Each row is one of 20 crystals of space group P1 that contain oxygen, with its band gap and lattice parameter a as calculated with PBEsol in GPAW. Measured band gaps are usually larger than those calculated with PBEsol. So keep in mind that some of these crystals exist only on paper. Calculations of this kind cannot say whether all of them can be made.

| crystal | band gap (eV) | a (Å) |
|---|---|---|
| Si3GeO8 | 4.763 | 4.9596 |
| ZrTi2Si3O12 | 4.147 | 5.4179 |
| Cs4H4Se3SO16 | 3.809 | 5.9808 |
| GeO2 | 3.480 | 5.1640 |
| ZrHf2SnO8 | 3.390 | 5.1131 |
| ScInSiGeO7 | 3.374 | 4.8564 |
| Na8TiSiO8 | 3.236 | 5.6601 |
| ZrHfTi2O8 | 2.900 | 4.9443 |
| TiGe3N4O2 | 2.858 | 5.2275 |
| TiSiGe2N4O2 | 2.674 | 5.1629 |
| TiSi2GeN4O2 | 2.642 | 5.0691 |
| Ti2SiGeN4O2 | 2.480 | 5.1643 |
| Ti3GeN4O2 | 2.231 | 5.3552 |
| Ta3VO10 | 1.971 | 4.8225 |
| TaV3O10 | 1.780 | 4.7245 |
| Ge2SnS2O4 | 1.627 | 4.9050 |
| SiGe2PbN4O2 | 1.602 | 5.1972 |
| Ge2SnS5O | 1.496 | 5.5323 |
| Mg3ZnCd4O8 | 0.706 | 5.8574 |
| MgZn3Cd4O8 | 0.198 | 5.8464 |

If we look down the lattice parameter a column, Cs4H4Se3SO16 has the largest lattice parameter a, 5.9808 Å, while TaV3O10 has the smallest lattice parameter a, 4.7245 Å. There is no obvious connection in this table between the band gap of a crystal and its lattice parameter a.